Values of Young's modulus, Debye temperature and elastic constant C33 for crystals that contain oxygen

This table lists the Young's modulus, Debye temperature and elastic constant C33 of 10 crystals that contain oxygen, calculated with SevenNet-l3i5 in SevenNet.

```
crystal	structure	Young's modulus (GPa)	elastic Debye temperature (K)	C33 (GPa)
Sc2TiAlO6	P4/mmm	215.31	679	343
Ca2TiVO6	P4/mmm	186.96	625	264
Ga2CO	P-6m2	162.75	472	227
YGa2InO6	R3	162.00	461	241
ZnIn2GeO6	R-3	152.31	436	190
PbGeO3	R3c	156.33	373	257
SrGa2Ge2O8	P-3	79.23	361	113
RbMg2BO3F2	R32	40.60	331	19
Mg2Pt3O8	R-3m	86.31	289	194
Pd3Bi2O2	R-3m	60.08	189	107
```

Crystals with a higher Young's modulus tend to have a higher elastic constant C33 as well. Ga2CO and PbGeO3 go against the trend. With 162.75 GPa against 156.33 GPa, Ga2CO has the higher Young's modulus, yet its elastic constant C33 of 227 GPa is lower than the 257 GPa of PbGeO3.